We calculate surface energy and mean nearest-neighbour distance for 14 films that contain nickel with MACE-MPA-0, running MACE 0.3.16, and list the results below.

```
crystal          crystal structure    film  surface energy (J/m²)  mean nearest-neighbour distance (Å)
CoNi(001)                     Pmmn  12.8 Å                   3.20                               2.4326
Nb2Ni(100)                  I4/mcm  12.3 Å                   2.37                               2.5670
CoNi3B2(110)                  Fmm2   3.6 Å                   2.33                               1.9609
Fe2Ni3Pt(110)               P4/mmm   7.3 Å                   2.25                               2.4772
CoNiCu(11-20)                 P3m1   6.2 Å                   2.17                               2.4078
Ni2Rh3(100)                   C2/m   7.5 Å                   2.08                               2.5566
NiCu(11-20)                   R-3m   6.2 Å                   2.05                               2.4274
NiSi(100)                     Pnma   5.1 Å                   1.99                               2.2821
CoNiSi2(100)                  P2_1  13.4 Å                   1.96                               2.2854
NiCuRu(010)                   Imm2   3.6 Å                   1.80                               2.4854
HfNiSi2(100)                Pmn2_1   3.8 Å                   1.51                               2.3934
CoNi2Si6(10-10)              P-3m1   9.9 Å                   1.43                               2.2950
In4NiAg(100)                  I422  13.3 Å                   0.48                               2.7495
CoNiTe4(10-10)               P-3m1  13.3 Å                   0.46                               2.5283
```

Among these crystals, CoNi(001) shows the highest surface energy (3.20 J/m²), while CoNiTe4(10-10) shows the lowest (0.46 J/m²). In this table the surface energy and the mean nearest-neighbour distance show no clear relation. Nb2Ni(100) and CoNi3B2(110) have nearly the same surface energy (2.37 J/m² and 2.33 J/m²), but their mean nearest-neighbour distance differs clearly: 2.5670 Å against 1.9609 Å.